The table below lists the bulk modulus and mean nearest-neighbour distance of 13 crystals of space group Imma that contain sulfur, all calculated with MACE-MPA-0 in MACE 0.3.16.

| crystal | bulk modulus (GPa) | mean nearest-neighbour distance (Å) |
|---|---|---|
| MgZnSiS4 | 78 | 2.3567 |
| Pb2SeS | 46 | 3.0429 |
| TiCrAgS4 | 84 | 2.4451 |
| WSnS4 | 36 | 2.4612 |
| TiSnS4 | 46 | 2.4793 |
| CsAlSO | 44 | 2.2949 |
| LiTaGaS4 | 51 | 2.4320 |
| HfSnS4 | 42 | 2.5701 |
| Ca3GeS | 32 | 2.7839 |
| MgZnGeS4 | 67 | 2.4357 |
| MnFeCoS4 | 86 | 2.1874 |
| VMnCoS4 | 72 | 2.2806 |
| ZrSnS4 | 40 | 2.5845 |

The mean nearest-neighbour distance mostly runs against the bulk modulus: when the bulk modulus is higher, the mean nearest-neighbour distance is usually smaller. The trend does not hold for Pb2SeS and WSnS4. Pb2SeS has a higher bulk modulus than WSnS4 (46 GPa and 36 GPa). Its mean nearest-neighbour distance of 3.0429 Å is still larger than the 2.4612 Å of WSnS4.

The calculations do not tell us which of these crystals can be made, and a few of them have only been studied on paper.